# Table of volume per atom and density for crystals that contain phosphorus

In the table, 14 crystals that contain phosphorus are given with their volume per atom and density, which were obtained from GFN1-xTB calculations in tblite 0.8.0.

| crystal | volume per atom (Å³) | density (g/cm³) |
|---|---|---|
| In6SbAs4P (Cm) | 28.70 | 5.503 |
| In5SbP4 (R3m) | 27.89 | 4.881 |
| AlIn3P4 (P3m1) | 25.17 | 4.085 |
| Ga2In2AsP3 (Cm) | 24.21 | 4.604 |
| AlGa3As3P (Amm2) | 23.00 | 4.440 |
| Al3InAs2P2 (P3m1) | 22.67 | 3.732 |
| Al4SbAsP2 (Cm) | 22.16 | 3.433 |
| Al4GaAs2P3 (Cm) | 21.70 | 3.218 |
| Al2AsP (Pmc2_1) | 21.44 | 3.095 |
| Al4Ga2As3P2N (Cm) | 20.31 | 3.735 |
| Al4BP5 (Cm) | 19.43 | 2.338 |
| B5SbAs3P (R3m) | 13.50 | 5.310 |
| AlB5P3N3 (Amm2) | 12.53 | 2.385 |
| B2PN (Pmc2_1) | 8.80 | 3.144 |

In general, the volume per atom is larger where the density is higher. An exception is found for B5SbAs3P and Al3InAs2P2: the density of B5SbAs3P is higher (5.310 g/cm³ against 3.732 g/cm³), yet its volume per atom is smaller (13.50 Å³ against 22.67 Å³).

Another exception is given by B2PN and Al4BP5. The higher density is found for B2PN (3.144 g/cm³ against 2.338 g/cm³), but its volume per atom of 8.80 Å³ is smaller than the 19.43 Å³ of Al4BP5. For the densities on this page, the mean atomic mass (in u) is divided by the volume per atom (in Å³), and the result is multiplied by 1.6605 to express it in g/cm³.